This table contains calculated defect formation energy, maximum shift of a host atom and density of states near the Fermi level for 11 point defects in crystals that contain tantalum. Method: PBEsol. Program: GPAW.

| crystal | crystal structure | defect | defect formation energy (eV) | max. shift of a host atom (Å) | DOS within 0.4 eV of the Fermi level (states/eV per atom) |
|---|---|---|---|---|---|
| TaSi5Ge6 | P-4m2 | Ta interstitial, cell of 25 atoms | −0.6 | 0.2 | 0.372 |
| Ta | bcc | Ta interstitial, cell of 33 atoms | 7.0 | 0.6 | 1.022 |
| Ta2W2Si5Ge3 | Pm | Ge-on-Si antisite (site 4 of 5), cell of 24 atoms | 0.5 | 0.0 | 0.255 |
| TaNb3C4 | P-6m2 | B interstitial, cell of 33 atoms | 2.1 | 0.6 | 0.348 |
| ScTaGa2Pt2 | Pmc2_1 | Ga-on-Sc antisite, cell of 24 atoms | 2.5 | 0.4 | 0.592 |
| Ta2C | CdI2 type | Ta interstitial, cell of 28 atoms | 10.3 | 0.3 | 0.330 |
| TaNbW2C4 | P3m1 | Nb-on-Ta antisite, cell of 32 atoms | 0.0 | 0.0 | 0.355 |
| TiTa2C3 | Immm | Ti-on-Ta antisite, cell of 30 atoms | −0.6 | 0.0 | 0.298 |
| ZrTa2C3 | P-3m1 | C vacancy (next to 6 Ta), cell of 23 atoms | 0.8 | 0.1 | 0.300 |
| ScTaGe2Te2 | P4mm | Te-on-Ge antisite, cell of 24 atoms | 0.8 | 0.2 | 0.341 |
| Ti2TaNbAl12 | Pmmm | Ta-on-Ti antisite, cell of 32 atoms | 0.3 | 0.0 | 0.280 |

The table shows a tendency for the density of states near the Fermi level to be higher in crystals whose maximum shift of a host atom is larger. The tendency does not hold in every case. Compare the Ta interstitial in Ta2C and the Nb-on-Ta antisite in TaNbW2C4: the former has the larger maximum shift of a host atom (0.3 Å against 0.0 Å), but its density of states near the Fermi level is lower (0.330 states/eV per atom against 0.355 states/eV per atom). Of all entries, the Ta interstitial in Ta has the highest density of states near the Fermi level, 1.022 states/eV per atom, and the Ge-on-Si antisite in Ta2W2Si5Ge3 the lowest density of states near the Fermi level, 0.255 states/eV per atom. Defect energies are for neutral defects, with atoms exchanged with the pure elements.